Listed: 11 crystals of space group P3m1, with their density, band gap and volume per atom from r2SCAN+D3(BJ)-ATM calculations in the unnamed plane-wave code. The mean atomic mass is not a calculated result. It follows from the formula.

| crystal | mean atomic mass (u) | density (g/cm³) | band gap (eV) | volume per atom (Å³) |
|---|---|---|---|---|
| Ga4TeSeS2 | 68.70 | 4.65 | 0.850 | 24.6 |
| Mo2Se3S | 76.81 | 6.36 | 0.859 | 20.1 |
| MgZnO2 | 30.42 | 4.31 | 2.333 | 11.7 |
| SiSn7 | 107.38 | 5.42 | 0.000 | 32.9 |
| MgZnSeS | 50.18 | 3.70 | 2.637 | 22.5 |
| YAgTeO | 85.09 | 6.16 | 0.000 | 22.9 |
| ZrNb2SnS8 | 54.35 | 4.24 | 0.000 | 21.3 |
| ReMo3Se3S5 | 72.61 | 6.30 | 0.000 | 19.1 |
| Sc3B5N8 | 18.81 | 3.08 | 0.000 | 10.1 |
| AlCuO2 | 30.63 | 4.68 | 0.000 | 10.9 |
| Ga3InTeSeS2 | 74.33 | 4.79 | 1.020 | 25.8 |

Mean atomic mass and density mostly rise together: a higher mean atomic mass usually means a higher density. Counterexample: SiSn7 and Mo2Se3S. Mean atomic mass: 107.38 u and 76.81 u. Density: 5.42 g/cm³ and 6.36 g/cm³. So SiSn7 has the higher mean atomic mass and yet the lower density. Volume per atom: 32.9 Å³ for SiSn7, 20.1 Å³ for Mo2Se3S. Since density equals mean atomic mass over volume per atom, the larger volume of SiSn7 makes it less dense than Mo2Se3S despite its heavier atoms. Mo2Se3S has the highest density in the table, 6.36 g/cm³, and Sc3B5N8 the lowest, 3.08 g/cm³. Some of these crystals exist only on paper, and calculations of this kind do not show which of them can be made.